The band gaps of 6 crystals of space group I4_1/amd that contain selenium were calculated with PBE in VASP 6.6.1, and the results are collected in the following table. The mean atomic mass is fixed by the formula, so it is not among the calculated results. It is usual for band gaps calculated with PBE to fall below the measured values.

| crystal | mean atomic mass (u) | band gap (eV) |
|---|---|---|
| CaFe2Se4 | 66.81 | 0.00 |
| ScAgSe2 | 77.69 | 0.26 |
| ScAuSe2 | 99.97 | 0.00 |
| CsReSe4 | 105.83 | 0.57 |
| HfSe2 | 112.14 | 0.20 |
| TaBiSe4 | 117.64 | 2.48 |

There is a general tendency for the band gap to be larger in crystals whose mean atomic mass is higher, even if not every pair follows it. ScAuSe2 and ScAgSe2 go against this tendency. ScAuSe2 has the higher mean atomic mass (99.97 u against 77.69 u), yet its band gap is smaller: 0.00 eV against 0.26 eV.